Here we give the shear modulus, Poisson's ratio and volume per atom of 15 crystals that contain tellurium. The values come from PBE+D3(BJ) calculations in the unnamed code.

| crystal | structure | shear modulus (GPa) | Poisson's ratio | volume per atom (Å³) |
|---|---|---|---|---|
| BiSbTe2Se | R3m | 24.4 | 0.243 | 30.6 |
| In4Te3S | Pm | 13.4 | 0.261 | 33.1 |
| Mo2TeSeS2 | R3m | 41.9 | 0.216 | 19.4 |
| Bi4TeSe5 | R3m | 24.3 | 0.250 | 29.0 |
| NbTe2 | CdI2 type | 34.7 | 0.210 | 25.1 |
| Mo2TeS3 | Pmn2_1 | 42.4 | 0.202 | 19.0 |
| HfTiTe4 | P-3m1 | 26.0 | 0.208 | 26.8 |
| ScBiTe3 | R3m | 23.2 | 0.240 | 30.9 |
| BiSbTe3 | P2_1/m | 23.7 | 0.235 | 32.6 |
| InTe | C2/m | 16.8 | 0.265 | 30.5 |
| W2Te3Se | P3m1 | 43.1 | 0.172 | 23.1 |
| Nb2TeS3 | Pmn2_1 | 22.4 | 0.294 | 20.6 |
| Re2TeSe2S | P3m1 | 26.9 | 0.274 | 19.6 |
| GaTe | P6_3/mmc | 17.1 | 0.234 | 30.0 |
| Re2TeSe3 | P-3m1 | 29.6 | 0.212 | 20.1 |

In4Te3S has the largest volume per atom in the table, 33.1 Å³. Mo2TeS3 has the smallest, 19.0 Å³. Crystals with a larger volume per atom mostly have a lower shear modulus. There are exceptions. Nb2TeS3 and BiSbTe2Se are a counterexample. With 30.6 Å³ against 20.6 Å³, BiSbTe2Se has the larger volume per atom. But its shear modulus is higher: 24.4 GPa, against 22.4 GPa for Nb2TeS3.